**Degree of spin polarisation near the Fermi level and net spin moment per atom for a set of crystals that contain oxygen**

The table below lists the degree of spin polarisation near the Fermi level and net spin moment per atom of 18 crystals that contain oxygen, calculated with PW91 in FLEUR. Relaxation of the crystal structures had been carried out with PBEsol beforehand. The mean atomic mass is not a calculated result. It follows directly from the formula.

| crystal | degree of spin polarisation (%) | net moment per atom (μB) | mean atomic mass (u) |
|---|---|---|---|
| Mn3CuO4 (R-3m) | 54 | 1.657 | 36.5 |
| Fe2SeO (R-3m) | 40 | 1.565 | 51.7 |
| CdCo3O4 (Pm-3m) | 83 | 1.091 | 44.2 |
| CdNi3O4 (Pm-3m) | 26 | 0.719 | 44.1 |
| BaFeO3 (cubic perovskite) | 23 | 0.697 | 48.2 |
| BiFeO3 (R3m) | 59 | 0.632 | 62.6 |
| MoO2 (I4_1/amd) | 62 | 0.614 | 42.6 |
| LaCrAsO (P4/nmm) | 24 | 0.575 | 70.5 |
| BiFeO3 (cubic perovskite) | 63 | 0.538 | 62.6 |
| LaFeO3 (cubic perovskite) | 65 | 0.529 | 48.6 |
| Pr2CuO4 (I4/mmm) | 98 | 0.489 | 58.5 |
| VO2 (P4_2/mnm) | 92 | 0.333 | 27.6 |
| HfRuPb2O6 (Fm-3m) | 92 | 0.200 | 79.0 |
| TiVO4 (Cmmm) | 99 | 0.167 | 27.1 |
| La2TiFeO6 (P4/mmm) | 61 | 0.131 | 47.8 |
| Ba2ZrMoO6 (Fm-3m) | 33 | 0.078 | 55.8 |
| TiFe2BiO6 (R3) | 20 | 0.011 | 46.5 |
| Sr2ZrOsO6 (P4/mmm) | 1 | 0.010 | 55.3 |

The largest net spin moment per atom in the table belongs to Mn3CuO4 (1.657 μB), the smallest to Sr2ZrOsO6 (0.010 μB). Across these crystals, mean atomic mass shows no clear dependence on net spin moment per atom. Splitting the table, the 3 crystals that contain titanium average 0.103 μB in net spin moment per atom, while the remaining ones average 0.648 μB.